# Table of mean nearest-neighbour distance, formation energy and lattice parameter c for crystals of space group Amm2 that contain chlorine

Here you'll find 10 crystals of space group Amm2 that contain chlorine. For each, the mean nearest-neighbour distance, formation energy and lattice parameter c were calculated with PET-OMat-S in UPET.

```
crystal,mean nearest-neighbour distance (Å),formation energy (eV/atom),c (Å)
Na2Ta2P3Cl3,2.597,-0.6001,14.97
Ta2Au2P3Cl3,2.480,-0.4563,13.25
Rb2CaSnBrCl5,2.908,-1.9307,11.47
Sr2Zr2Sb3Cl3,2.857,-1.2010,13.68
Sr2Zr2Bi3Cl3,2.876,-1.0673,14.18
Sr2Zr2P3Cl3,2.683,-1.4249,13.15
Li2Ta2P3Cl3,2.525,-0.6699,14.10
Li2BrCl,2.602,-1.7232,12.91
CsPbCl3,3.037,-1.7101,11.25
Ta2Cu2P3Cl3,2.394,-0.4787,12.84
```

At −0.4563 eV/atom, the formation energy of Ta2Au2P3Cl3 is the highest formation energy here. The lowest formation energy is that of Rb2CaSnBrCl5, at −1.9307 eV/atom. On the whole, a larger mean nearest-neighbour distance goes along with a lower formation energy in this table. Sr2Zr2Bi3Cl3 doesn't follow this tendency: its mean nearest-neighbour distance is larger than that of Li2BrCl (2.876 Å against 2.602 Å), yet its formation energy is higher (−1.0673 eV/atom against −1.7232 eV/atom).